I ran vdW-DF calculations in SIESTA on 7 crystals that contain oxygen, and the table below collects their effective electron mass and band gap. The crystal structures were relaxed beforehand with PBEsol. I took the mean atomic mass from the formula, not from the calculations.

```
crystal                 mean atomic mass (u)  electron mass (mₑ)  band gap (eV)
BaSrZr2O6 (Fm-3m)                      50.34               0.499          3.318
ZrHf2Ge2O10 (R3m)                      50.23               0.777          1.481
Ba2Sr3Ta2Nb2O15 (P3m1)                 55.22               0.805          3.200
MgSiO3 (C2/m)                          20.08               0.449          4.788
BaSrTi2O6 (P4/mmm)                     41.67               0.587          1.875
Sr2ScTaO6 (Amm2)                       49.71               0.472          1.472
Ba3Sr2Ta2Nb2O15 (P3m1)                 57.29               0.823          3.198
```

In this table, the band gap and the effective electron mass show no clear relation. I note that ZrHf2Ge2O10 and Sr2ScTaO6 are close in band gap, 1.481 eV versus 1.472 eV, yet far apart in effective electron mass, 0.777 mₑ versus 0.472 mₑ.